Calculated net spin moment per atom, density of states near the Fermi level and degree of spin polarisation near the Fermi level for crystals of two elements

The table lists net spin moment per atom, density of states near the Fermi level and degree of spin polarisation near the Fermi level for 14 crystals of two elements, calculated with BLYP in SIESTA 5.4.2. The calculations use structures relaxed with PBE.

```
crystal   structure  net moment per atom (μB)  DOS within 0.2 eV of the Fermi level (states/eV per atom)  degree of spin polarisation (%)
Fe4Co          I4/m                     2.363                                                      0.523                              8.1
Fe4Co          R-3m                     2.353                                                      0.506                             11.8
Fe4Pt          R-3m                     2.262                                                      0.737                             57.9
Fe4Pd          R-3m                     2.236                                                      0.917                             68.3
Fe4Ni          R-3m                     2.215                                                      0.991                             66.9
CrSe      NiAs type                     1.921                                                      0.539                             34.3
FeNi3    Cu3Au type                     1.196                                                      0.742                             60.9
Co3Ir2         Immm                     0.942                                                      1.302                             27.2
FeAg3         Fm-3m                     0.745                                                      0.784                             63.4
FeB            Pnma                     0.612                                                      0.811                             65.3
Ni5Pt          Cmmm                     0.602                                                      1.613                             76.9
Ni2Pd          Immm                     0.569                                                      1.677                             83.2
Ni3Cu          R-3m                     0.400                                                      1.393                             72.8
Ni3Cu        I4/mmm                     0.377                                                      1.249                             68.4
```

The density of states near the Fermi level is highest for Ni2Pd, at 1.677 states/eV per atom, and lowest for Fe4Co (R-3m), at 0.506 states/eV per atom. Crystals with a higher density of states near the Fermi level mostly have a higher degree of spin polarisation near the Fermi level. An exception: the density of states near the Fermi level of Co3Ir2 is higher than that of FeAg3 (1.302 states/eV per atom against 0.784 states/eV per atom), whereas its degree of spin polarisation near the Fermi level is lower (27.2 % against 63.4 %).